I calculated defect formation energy and maximum gap near the Fermi level for 9 point defects in crystals that contain cadmium with PBE, using Quantum ESPRESSO. The results are collected in the table below.

```
crystal,crystal structure,defect,defect formation energy (eV),max. gap near the Fermi level (eV)
Cd4TeSe2S,Pm,"Te-on-Se antisite (site 1 of 2), cell of 32 atoms",0.493,0.26
Cd3TeSeS,P3m1,"Cd vacancy (next to 3 Se and 1 Te), cell of 23 atoms",2.699,0.56
Zn5CdS6,P3m1,"S vacancy (site 4 of 6), cell of 35 atoms",3.534,1.45
ZnCd2S3,Cmc2_1,"Cd-on-Zn antisite, cell of 24 atoms",0.352,1.25
Cd5Se2S3,R3m,"Se vacancy (site 2 of 2), cell of 29 atoms",2.690,0.91
ZnCd2HgTe4,I-4,"Te-on-Hg antisite, cell of 40 atoms",1.526,0.34
MgZn2CdS4,P3m1,"Zn-on-Cd antisite, cell of 32 atoms",-0.419,1.84
CdSe,zinc blende,"Cd vacancy, cell of 31 atoms",2.072,0.65
Mg2Zn3CdO6,P3m1,"O vacancy (site 4 of 6), cell of 35 atoms",3.749,0.72
```

I see no clear relation between the defect formation energy and the maximum gap near the Fermi level in this table. All defects are taken as neutral. Their energies refer to atoms exchanged with the pure elements.